**Computed effective hole masses for crystals of space group R3m**

For 10 crystals of space group R3m, the effective hole masses come from calculations with SCAN in VASP. The table collects them. All structures come from an earlier relaxation with PBEsol. The calculations do not give the mean atomic mass. It is derived from the formula of each crystal.

| crystal | hole mass (mₑ) | mean atomic mass (u) |
|---|---|---|
| Si3Ge7 | 0.107 | 59 |
| YAgTeS | 0.262 | 89 |
| Al3In2As2P3 | 0.268 | 55 |
| MgCd4Te2Se3 | 0.279 | 97 |
| YSc3In3N7 | 0.426 | 48 |
| YSc3Al3N7 | 0.468 | 29 |
| Zn4CdS5 | 0.581 | 53 |
| YSc3Ga3N7 | 0.633 | 38 |
| ScInN2 | 0.914 | 47 |
| TiSiC2 | 1.367 | 25 |

In general, a higher mean atomic mass goes with a smaller effective hole mass. MgCd4Te2Se3 and Si3Ge7 break the tendency. With 97 u, MgCd4Te2Se3 has a higher mean atomic mass than Si3Ge7, which has 59 u. Yet the effective hole mass of MgCd4Te2Se3, 0.279 mₑ, is larger than that of Si3Ge7, 0.107 mₑ. ScInN2 and YSc3Al3N7 also break the trend. ScInN2 has the higher mean atomic mass (47 u against 29 u), but its effective hole mass is larger (0.914 mₑ against 0.468 mₑ). Consider the series YSc3Al3N7 0.468 mₑ, YSc3Ga3N7 0.633 mₑ, YSc3In3N7 0.426 mₑ. One element moves down its group, but the effective hole mass does not follow a single direction. At the top of the range in effective hole mass is TiSiC2, with 1.367 mₑ. At the bottom is Si3Ge7, with 0.107 mₑ.